Below are distance to the site's neighbours, change in volume per atom and density of states near the Fermi level of 10 boron-doped crystals. They come from r2SCAN calculations run in VASP.

| crystal | crystal structure | defect | mean distance to neighbours (Å) | change in volume (%) | DOS within 0.4 eV of the Fermi level (states/eV per atom) |
|---|---|---|---|---|---|
| ZrHfN2 | P4/mmm | B-doped, cell of 32 atoms | 2.280 | 1.24 | 0.296 |
| HfTi2CN2 | I4/mmm | B-doped, cell of 30 atoms | 2.224 | 0.76 | 0.349 |
| Si5GeC4 | Cm | B-doped, cell of 30 atoms | 1.965 | 1.32 | 0.047 |
| MoSiC2 | P3m1 | B-doped, cell of 32 atoms | 1.772 | -1.89 | 0.397 |
| Ge | diamond | B-doped, cell of 32 atoms | 2.138 | -3.07 | 0.132 |
| KNb4O5F | P4/mmm | B-doped, cell of 33 atoms | 2.126 | 1.03 | 0.294 |
| TiC | rock salt | B-doped, cell of 32 atoms | 2.210 | 0.75 | 0.156 |
| TiNbC2 | R-3m | B-doped, cell of 28 atoms | 2.238 | 0.68 | 0.297 |
| Si2GeC | Pmm2 | B-doped, cell of 32 atoms | 2.038 | -3.19 | 0.107 |
| Hf6C5 | C2/m | B-doped, cell of 33 atoms | 2.334 | 0.74 | 0.208 |

Knowing the density of states near the Fermi level of a crystal here says little about its distance to the site's neighbours. B-doped MoSiC2 has the highest density of states near the Fermi level in the table, at 0.397 states/eV per atom. B-doped Si5GeC4 has the lowest, at 0.047 states/eV per atom.